### Calculated shear modulus and Fermi velocity of crystals that contain lithium

This table covers 6 crystals that contain lithium. For each crystal it gives the shear modulus and Fermi velocity. The values come from calculations with AM05, run in SIESTA 5.4.2.

| crystal | structure | shear modulus (GPa) | mean Fermi velocity (×10⁵ m/s) |
|---|---|---|---|
| LiAl | Fd-3m | 39 | 5.52 |
| LiGa2Pt | Heusler | 36 | 10.97 |
| LiGa | Fd-3m | 34 | 5.40 |
| LiGa2Pd | Heusler | 32 | 10.67 |
| LiCd | Fd-3m | 18 | 10.41 |
| LiInSe | P4/mmm | 14 | 6.92 |

The shear modulus does not follow the Fermi velocity in any clear way here. Among these crystals, the shear modulus is highest for LiAl (39 GPa). It is lowest for LiInSe (14 GPa). The 3 crystals that contain gallium have a mean shear modulus of 34 GPa. The remaining crystals have a mean of 24 GPa.